A comparison of longitudinal speed of sound, density and elastic constant C12 across crystals of two elements

The following table lists 15 crystals of two elements together with their longitudinal speed of sound, density and elastic constant C12, values that were obtained from MACE-MPA-0 calculations carried out in MACE 0.3.16.

| crystal | structure | longitudinal speed of sound (km/s) | density (g/cm³) | C12 (GPa) |
|---|---|---|---|---|
| GeO2 | P4_2/mnm | 7.95 | 5.95 | 139.27 |
| NbO2 | rutile | 7.60 | 5.65 | 209.44 |
| CoSi | CsCl type | 7.09 | 6.94 | 246.39 |
| Ti4O | Pm-3m | 6.50 | 4.98 | 122.39 |
| Co3Ru | Cu3Au type | 6.02 | 9.83 | 152.85 |
| Ru3Ge | P6_3/mmc | 5.63 | 11.10 | 233.34 |
| GaCo | CsCl type | 5.60 | 8.93 | 146.10 |
| YNi3 | Cu3Au type | 5.20 | 7.58 | 100.07 |
| ScGa3 | Cu3Au type | 4.86 | 6.01 | 59.24 |
| HfRu | CsCl type | 4.80 | 13.60 | 121.74 |
| Gd2O3 | P-3m1 | 4.71 | 8.34 | 137.71 |
| LuAl3 | P6_3/mmc | 4.53 | 5.68 | 54.06 |
| YZr3 | Cu3Au type | 4.41 | 6.01 | 62.12 |
| PaSb2 | P4/nmm | 3.71 | 9.62 | 85.74 |
| NiSn2 | P-3m1 | 3.20 | 7.78 | 60.10 |

The highest elastic constant C12 in the table is found for CoSi, namely 246.39 GPa, and the lowest for LuAl3, namely 54.06 GPa. On the whole, crystals with a higher elastic constant C12 also tend to have a higher longitudinal speed of sound, although the tendency is not without exceptions. An exception can be seen in Ru3Ge compared with GeO2, since Ru3Ge has a higher elastic constant C12 (233.34 GPa as opposed to 139.27 GPa) but a lower longitudinal speed of sound (5.63 km/s as opposed to 7.95 km/s).